The following table contains the mean nearest-neighbour distance and birefringence of 18 crystals that contain sulfur. These values were obtained by calculation with r2SCAN, run in the unnamed code.

| crystal | mean nearest-neighbour distance (Å) | birefringence, extraordinary less ordinary index |
|---|---|---|
| AlGaS5 (I-4) | 2.305 | -0.64 |
| LiTaCu2S4 (P-42m) | 2.339 | -0.41 |
| LiAlS2 (P6_3/mmc) | 2.296 | -0.28 |
| NaYS2 (R-3m) | 2.790 | -0.26 |
| Mg2ZnHgS4 (I-42m) | 2.396 | -0.08 |
| AlCuS2 (I-42d) | 2.274 | -0.02 |
| BeCd3S4 (I-42m) | 2.288 | -0.02 |
| KNa2SbS4 (I-42m) | 2.602 | -0.01 |
| La2HSeSF (P-6m2) | 2.629 | -0.01 |
| Zn3CdS4 (P-43m) | 2.369 | 0.00 |
| MgZn3S4 (P-43m) | 2.354 | 0.00 |
| Na2AlGaS4 (I-4) | 2.389 | 0.00 |
| NaAlS2 (I-42d) | 2.387 | 0.00 |
| LiYS2 (I-42d) | 2.528 | 0.05 |
| BaNa2SiS4 (I-42m) | 2.423 | 0.06 |
| Mg4Se3S (P-6m2) | 2.572 | 0.15 |
| AlAuS2 (P6_3/mmc) | 2.327 | 0.36 |
| CuCSN (P6_3mc) | 1.469 | 0.56 |

The highest birefringence in the table was that of CuCSN (0.56), and the lowest was that of AlGaS5 (-0.64). Within this table, the birefringence showed no consistent dependence on the mean nearest-neighbour distance. With almost the same mean nearest-neighbour distance (2.305 Å against 2.327 Å), AlGaS5 and AlAuS2 still differed markedly in birefringence (-0.64 against 0.36).